## Survey of change in volume per atom and maximum atomic spin moment across point defects in crystals that contain oxygen

The following 8 point defects in crystals that contain oxygen were calculated with PBE. The program was VASP 6.6.1. The table shows their change in volume per atom and maximum atomic spin moment.

```json
[
  {"crystal": "MnNiO3", "crystal structure": "R-3", "defect": "12.5% Mg", "change in volume (%)": -0.510, "max. spin moment of an atom (μB)": 2.9},
  {"crystal": "WO3", "crystal structure": "P-42_1m", "defect": "4.17% N", "change in volume (%)": 0.546, "max. spin moment of an atom (μB)": 0.4},
  {"crystal": "NbAlPb2O6", "crystal structure": "Pmm2", "defect": "8.33% N", "change in volume (%)": 0.575, "max. spin moment of an atom (μB)": 0.5},
  {"crystal": "SrZrO3", "crystal structure": "cubic perovskite", "defect": "16.7% N", "change in volume (%)": 2.121, "max. spin moment of an atom (μB)": 0.5},
  {"crystal": "Mg2SiGeO6", "crystal structure": "R3", "defect": "Sb-doped, cell of 40 atoms", "change in volume (%)": 2.698, "max. spin moment of an atom (μB)": 0.2},
  {"crystal": "SiGeO4", "crystal structure": "I-4", "defect": "Ga-doped, +2.25% biaxial strain in the (001) plane, cell of 24 atoms", "change in volume (%)": 3.014, "max. spin moment of an atom (μB)": 0.2},
  {"crystal": "Li2VAlO4", "crystal structure": "P2/m", "defect": "Sn-doped, cell of 32 atoms", "change in volume (%)": 4.826, "max. spin moment of an atom (μB)": 2.0},
  {"crystal": "VO2", "crystal structure": "rutile", "defect": "25% Bi, +2.4% biaxial strain in the (001) plane", "change in volume (%)": 10.457, "max. spin moment of an atom (μB)": 0.9}
]
```

In this table, the change in volume per atom and the maximum atomic spin moment show no clear relation.